Here are mean nearest-neighbour distance and density for 8 crystals of space group I4/mmm. The calculations used PBE and were carried out in VASP. The mean atomic mass is derived from the formula, not from the calculations.

| crystal | mean nearest-neighbour distance (Å) | density (g/cm³) | mean atomic mass (u) |
|---|---|---|---|
| La4Ni3O8 | 2.16 | 6.891 | 57.3 |
| ZnIr2C2 | 2.20 | 13.017 | 94.8 |
| Ni2W | 2.53 | 13.318 | 100.4 |
| EuNi2As2 | 2.54 | 8.132 | 83.8 |
| YAl8Cu4 | 2.64 | 4.637 | 43.0 |
| Ru | 2.66 | 11.774 | 101.1 |
| Cd2SnS3 | 2.73 | 5.490 | 73.3 |
| CuAgSn | 2.74 | 8.438 | 96.7 |

A higher density tends to go with a higher mean atomic mass. La4Ni3O8 and Cd2SnS3 are one exception to this. The density of La4Ni3O8 is higher (6.891 g/cm³ against 5.490 g/cm³). Its mean atomic mass is lower (57.3 u against 73.3 u). Density equals mean atomic mass over volume per atom. The atoms of Cd2SnS3 are heavier than those of La4Ni3O8. They also take up more room, at 22.168 Å³ against 13.810 Å³. The volume wins, so Cd2SnS3 is the less dense crystal. The density ranges from 4.637 g/cm³ for YAl8Cu4 to 13.318 g/cm³ for Ni2W.